**Results for crystals of space group Fm-3m that contain oxygen: volumes per atom**

We calculate the volumes per atom of 12 crystals of space group Fm-3m that contain oxygen with r2SCAN in VASP, and the table below gives the results. Unlike the other columns, the mean atomic mass follows directly from the formula.

| crystal | volume per atom (Å³) | mean atomic mass (u) |
|---|---|---|
| Ba2LaNbO6 | 16.486 | 60.25 |
| Ba2ZrPbO6 | 15.295 | 66.91 |
| Ba2HfPbO6 | 15.065 | 75.63 |
| Ba2TiPbO6 | 14.180 | 62.57 |
| La2ScInO6 | 13.758 | 53.36 |
| K2TaBiO6 | 13.568 | 56.41 |
| Na2NbBiO6 | 13.081 | 44.39 |
| Ba2NiMoO6 | 13.056 | 52.53 |
| NaNb2BiO6 | 12.860 | 51.38 |
| Sr2VInO6 | 12.673 | 43.70 |
| Sr2TiFeO6 | 11.354 | 37.49 |
| Li2NbVO6 | 11.059 | 25.37 |

Of all entries, Ba2LaNbO6 shows the largest volume per atom (16.486 Å³) and Li2NbVO6 the smallest volume per atom (11.059 Å³). In most cases, a larger volume per atom goes with a higher mean atomic mass. The tendency does not hold for Ba2LaNbO6 and Ba2HfPbO6. Although Ba2LaNbO6 has the larger volume per atom of the two, 16.486 Å³ against 15.065 Å³, its mean atomic mass of 60.25 u is lower than the 75.63 u of Ba2HfPbO6.